# Maximum shift of a host atom, defect formation energy and outward shift of the neighbours in a set of point defects in crystals that contain oxygen

What follows is a table of 11 point defects in crystals that contain oxygen with their maximum shift of a host atom, defect formation energy and outward shift of the neighbours. None of the values is measured. All were calculated at the PET-OMat-S level using UPET.

\begin{tabular}{lrrrrr}
\hline
crystal & crystal structure & defect & max. shift of a host atom (Å) & defect formation energy (eV) & mean outward shift of neighbours (Å) \\
\hline
AlAgO2 & P6\_3/mmc & Ag vacancy, cell of 31 atoms & 0.043 & 0.799 & 0.039 \\
ScAl2GaO6 & R3 & Sc-on-Ga antisite, cell of 40 atoms & 0.085 & -4.069 & 0.054 \\
HfTi3O8 & Immm & Hf-on-Ti antisite (site 2 of 2), cell of 36 atoms & 0.110 & -1.329 & 0.078 \\
MgSb2O6 & P4\_2/mnm & Sb-on-Mg antisite, cell of 36 atoms & 0.136 & 5.580 & 0.097 \\
Mg2SiO4 & Imma & Mg vacancy (site 2 of 3), cell of 27 atoms & 0.190 & 8.417 & 0.112 \\
Zn2SiO4 & I-42d & Zn vacancy, cell of 27 atoms & 0.141 & 6.144 & 0.113 \\
GaAuO2 & P6\_3/mmc & Ga vacancy, cell of 31 atoms & 0.117 & 5.841 & 0.116 \\
Zn2Al3GaO8 & Cm & Zn vacancy (site 1 of 2), cell of 27 atoms & 0.165 & 5.502 & 0.123 \\
AlInCu2O4 & Pnnm & In-on-Al antisite, cell of 32 atoms & 0.214 & 3.830 & 0.182 \\
AlGaIn2O6 & R3 & Ga vacancy, cell of 39 atoms & 0.316 & 8.275 & 0.190 \\
ZrHfO4 & P-42\_1m & Zr vacancy, cell of 23 atoms & 0.798 & 16.596 & 0.354 \\
\hline
\end{tabular}

The outward shift of the neighbours and the maximum shift of a host atom tend to move together. A larger outward shift of the neighbours usually comes with a larger maximum shift of a host atom, but not in every case. The tendency does not always hold. For the Ga vacancy in GaAuO2 the outward shift of the neighbours is 0.116 Å, for the Mg vacancy in Mg2SiO4 it is 0.112 Å. The maximum shift of a host atom of the Ga vacancy in GaAuO2 is 0.117 Å, which is smaller than the 0.190 Å of the Mg vacancy in Mg2SiO4. The largest maximum shift of a host atom in the table belongs to the Zr vacancy in ZrHfO4, at 0.798 Å, and the smallest to the Ag vacancy in AlAgO2, at 0.043 Å. Each defect is neutral, and its energy is for atoms exchanged with the pure elements.